Mean nearest-neighbour distance, Poisson's ratio and elastic constant C33 of crystals that contain indium

The following 15 crystals that contain indium were calculated with PET-OMAD-S in UPET, and the table reports their mean nearest-neighbour distance, Poisson's ratio and elastic constant C33.

```
crystal             mean nearest-neighbour distance (Å)  Poisson's ratio  C33 (GPa)
Ga2InSbAs2 (P3m1)                                 2.532            0.279     106.93
InBAs2 (P-4m2)                                    2.270            0.304     144.38
Ga2InP3 (P3m1)                                    2.383            0.282     143.79
In5As2P2N (R3m)                                   2.450            0.314     126.99
Sc5InN6 (P-3m1)                                   2.240            0.222     383.70
Y3Sc2InAs6 (P3m1)                                 2.792            0.279     121.34
InAg2Au (P3m1)                                    2.869            0.385     152.09
In3Au2Sn (R3m)                                    2.830            0.415      83.72
AlGa3InP5 (R3m)                                   2.372            0.276     151.11
ScAl2In2N5 (I-4m2)                                2.008            0.319     203.95
Al2InAs3 (I-4m2)                                  2.493            0.291      88.06
AlGa2InP4 (P-4m2)                                 2.388            0.283     110.69
GaIn2P3 (P3m1)                                    2.449            0.289     133.87
In2Bi3Sb (P-6m2)                                  3.122            0.435      70.39
InAlN2 (P4/nmm)                                   2.044            0.233     313.52
```

Crystals with a larger mean nearest-neighbour distance tend to have a lower elastic constant C33, although the trend is not without exceptions. One departure concerns InAg2Au and AlGa2InP4. The mean nearest-neighbour distance is 2.869 Å for InAg2Au and 2.388 Å for AlGa2InP4, while the elastic constant C33 is 152.09 GPa and 110.69 GPa respectively, so the elastic constant C33 of InAg2Au is higher despite the larger mean nearest-neighbour distance. The mean nearest-neighbour distance is largest for In2Bi3Sb and smallest for ScAl2In2N5, with values of 3.122 Å and 2.008 Å respectively. With mean nearest-neighbour distances of 2.270 Å and 2.240 Å, InBAs2 and Sc5InN6 are nearly alike in this respect, but their elastic constants C33, 144.38 GPa and 383.70 GPa, are clearly apart.

These results do not indicate whether every crystal listed can be made. Some of them exist only on paper.